Listed here are 16 films that contain antimony with their mean nearest-neighbour distance and work function, calculated at the PBEsol level using the unnamed code.

| crystal | crystal structure | film | mean nearest-neighbour distance (Å) | work function (eV) |
|---|---|---|---|---|
| ThSb2(100) | P4/nmm | 6.5 Å | 3.0888 | 4.028 |
| Fe2SnSb3(010) | – | 13 Å, Sn at the surface | 2.5077 | 4.074 |
| InBiSbAs(11-20) | R3m | 6.2 Å | 2.8300 | 4.128 |
| HfTiCo2Sb2(11-20) | R3m | 6.3 Å | 2.4656 | 4.219 |
| Ti2GaPt2Sb(110) | I-42d | 6.4 Å | 2.5376 | 4.287 |
| Ti2CoCuSb2(11-20) | R3m | 4.2 Å | 2.4038 | 4.335 |
| Fe2SbAs3(100) | – | 10 Å, Sb at the surface | 2.3431 | 4.433 |
| Ga3Sb2N(100) | I-4m2 | 3.9 Å | 2.2471 | 4.442 |
| InNi2Pd2SnSb2(100) | – | 7 Å, Sn at the surface | 2.5483 | 4.463 |
| MnSb(11-20) | NiAs type | 4.0 Å | 2.5997 | 4.528 |
| MnRhSb(110) | half-Heusler | 8.5 Å | 2.5412 | 4.555 |
| Si2Sn3Sb5(100) | – | 15 Å, Si at the surface | 2.8846 | 4.582 |
| FeSbTe(001) | P2_1/c | 11.7 Å | 2.4591 | 4.639 |
| TiCrSb2(10-10) | P-3m1 | 14.0 Å | 2.7043 | 4.775 |
| CsRbSbCl6(111) | – | 12 Å, Cs at the surface | 2.7435 | 5.059 |
| Rb2SbCl6(111) | – | 12 Å, Rb at the surface | 2.7231 | 5.247 |

Sorting the crystals by mean nearest-neighbour distance does not bring their work functions into any recognizable pattern. The mean nearest-neighbour distance is largest for ThSb2(100) and smallest for Ga3Sb2N(100), with values of 3.0888 Å and 2.2471 Å.